A look at crystals that contain thallium through their density, Debye temperature and elastic constant C11

Using UPET and the PET-MAD-S 1.6 method, we computed the density, Debye temperature and elastic constant C11 for 11 crystals that contain thallium, and the table gathers them in one place.

<table>
<tr><th>crystal</th><th>density (g/cm³)</th><th>elastic Debye temperature (K)</th><th>C11 (GPa)</th></tr>
<tr><td>La3TlC (Pm-3m)</td><td>7.46</td><td>256.5</td><td>125.7</td></tr>
<tr><td>TlI (CsCl type)</td><td>7.13</td><td>109.0</td><td>34.5</td></tr>
<tr><td>Tl3S3N (R3m)</td><td>7.02</td><td>116.7</td><td>38.4</td></tr>
<tr><td>TlCuTe2 (I-42d)</td><td>6.92</td><td>171.6</td><td>59.1</td></tr>
<tr><td>TlAgSe2 (I-42d)</td><td>6.72</td><td>141.1</td><td>53.3</td></tr>
<tr><td>NaTlF4 (R-3m)</td><td>6.25</td><td>277.1</td><td>111.1</td></tr>
<tr><td>TlSiP (R3m)</td><td>5.89</td><td>265.3</td><td>105.2</td></tr>
<tr><td>Y3TlP4 (Pm-3m)</td><td>5.31</td><td>321.1</td><td>172.8</td></tr>
<tr><td>Tl2SnAs2S6 (P-3)</td><td>5.04</td><td>191.0</td><td>75.7</td></tr>
<tr><td>Li3TlTe3 (Pm-3m)</td><td>4.67</td><td>175.2</td><td>54.9</td></tr>
<tr><td>KTlBr2 (P-3m1)</td><td>4.53</td><td>125.5</td><td>21.6</td></tr>
</table>

As a rule of thumb, the elastic constant C11 follows the Debye temperature here. A crystal whose Debye temperature is higher mostly has an elastic constant C11 that is higher. Compare NaTlF4 and La3TlC: the Debye temperature is higher for NaTlF4 (277.1 K, against 256.5 K), while the elastic constant C11 is lower (111.1 GPa, against 125.7 GPa). Of all the crystals in the table, Y3TlP4 has the highest elastic constant C11, at 172.8 GPa, and KTlBr2 has the lowest, at 21.6 GPa.